Point defects in crystals that contain fluorine: gap between filled and empty levels, substitution energy and distance to the site's neighbours

Below you'll find the gap between filled and empty levels, substitution energy and distance to the site's neighbours of 6 point defects in crystals that contain fluorine. Everything was calculated in the unnamed plane-wave code at the r2SCAN level.

| crystal | crystal structure | defect | gap between filled and empty levels (eV) | substitution energy (eV) | mean distance to neighbours (Å) |
|---|---|---|---|---|---|
| CaF2 | fluorite | Pb-doped, cell of 48 atoms | 6.5 | 5.31 | 2.49 |
| KCaCO3F | P-6m2 | Rb-doped, cell of 28 atoms | 5.0 | 0.14 | 2.88 |
| NaLi4F5 | I4/mmm | Cd-doped, cell of 50 atoms | 0.6 | 5.74 | 2.37 |
| LiF | rock salt | S-doped, cell of 54 atoms | 0.0 | 8.07 | 2.26 |
| MoBiF6 | R-3 | Pb-doped, cell of 32 atoms | 0.0 | -0.46 | 2.45 |
| KZnF3 | cubic perovskite | Cu-doped, cell of 40 atoms | 0.0 | 2.68 | 2.02 |

Roughly speaking, crystals with a larger distance to the site's neighbours tend to have a larger gap between filled and empty levels too. It doesn't hold for Rb-doped KCaCO3F compared with Pb-doped CaF2. Its distance to the site's neighbours is larger (2.88 Å against 2.49 Å), yet its gap between filled and empty levels, at 5.0 eV, is smaller than that of Pb-doped CaF2, at 6.5 eV.

The defect energies are for neutral defects, with atoms exchanged with the pure elements.